# Calculated density and formation energy of crystals of space group R3m

The density and formation energy of 14 crystals of space group R3m are listed in the table below. All values were calculated with PBE in the unnamed plane-wave code.

```
crystal,density (g/cm³),formation energy (eV/atom)
LiSiGe,3.10,-0.062
NaSc3HgSbAs3,4.49,-0.471
Mg2ZnCuO4,5.12,-1.714
ZnCd3Se3S,5.14,-0.649
Ga7Sb6As,5.27,-0.176
Ga3InSb4,5.32,-0.132
Ge2SiN4,5.65,-0.192
InBSbAs,6.13,0.136
Ga2BiSb,6.15,-0.070
GeSn4C3,6.27,0.758
CdSnTeSe,6.45,-0.358
InTl3CdAs4Se,6.48,-0.083
Bi5Sb3,8.32,-0.001
HfTa2Nb2N5,12.04,-1.051
```

For the crystals considered here, density and formation energy vary largely independently of each other. The density is highest for HfTa2Nb2N5 (12.04 g/cm³) and lowest for LiSiGe (3.10 g/cm³). Despite almost equal densities, 5.12 g/cm³ for Mg2ZnCuO4 and 5.14 g/cm³ for ZnCd3Se3S, the two differ markedly in formation energy: −1.714 eV/atom against −0.649 eV/atom.

It is generally found that volumes from PBE are slightly larger than measured ones, which makes the densities slightly too low.